For each of 13 films that contain iron, maximum atomic spin moment and density of states near the Fermi level are given. These were obtained with HSE06, run in the unnamed plane-wave code. The crystal structures had been relaxed with a different method, PBEsol, before these calculations.

```
crystal          crystal structure                     film  max. spin moment of an atom (μB)  DOS within 0.2 eV of the Fermi level (states/eV per atom)
AlGa2Fe4(001)                    –  10 Å, Ga at the surface                              2.81                                                       0.26
Al3Fe4(001)                      –  10 Å, Al at the surface                              2.84                                                       0.28
AlFe4Si2(001)                    –  10 Å, Si at the surface                              2.88                                                       0.23
Fe4GeSn3(10-11)                  –   8 Å, Ge at the surface                              2.93                                                       0.27
Fe2B(100)                   I4/mcm                   10.0 Å                              2.95                                                       0.24
FeSn(10-11)                      –   8 Å, Sn at the surface                              2.98                                                       0.28
InFe4Sn3(10-11)                  –   8 Å, In at the surface                              3.00                                                       0.34
Fe4Sn3Pb(10-11)                  –   8 Å, Pb at the surface                              3.00                                                       0.29
Fe2Co3(0001)                     –  10 Å, Fe at the surface                              3.07                                                       0.57
Fe2Si(11-20)                 P-3m1                    7.8 Å                              3.15                                                       0.27
CrFeCoGe(110)                F-43m                    4.0 Å                              3.50                                                       0.31
Mn4Fe4N(111)                     –   8 Å, Fe at the surface                              3.56                                                       0.29
Fe2Co3Pt15(111)                  –  11 Å, Fe at the surface                              3.78                                                       0.49
```

Where the density of states near the Fermi level is higher, the maximum atomic spin moment is usually larger as well. Compare Al3Fe4(001) (density of states near the Fermi level 0.28 states/eV per atom, maximum atomic spin moment 2.84 μB) with Fe2B(100) (density of states near the Fermi level 0.24 states/eV per atom, maximum atomic spin moment 2.95 μB). Al3Fe4(001) has the higher density of states near the Fermi level, yet the smaller maximum atomic spin moment. The maximum atomic spin moment ranges from 2.81 μB for AlGa2Fe4(001) to 3.78 μB for Fe2Co3Pt15(111). The mean maximum atomic spin moment is 3.45 μB for the 3 crystals that contain cobalt and 3.01 μB for all others.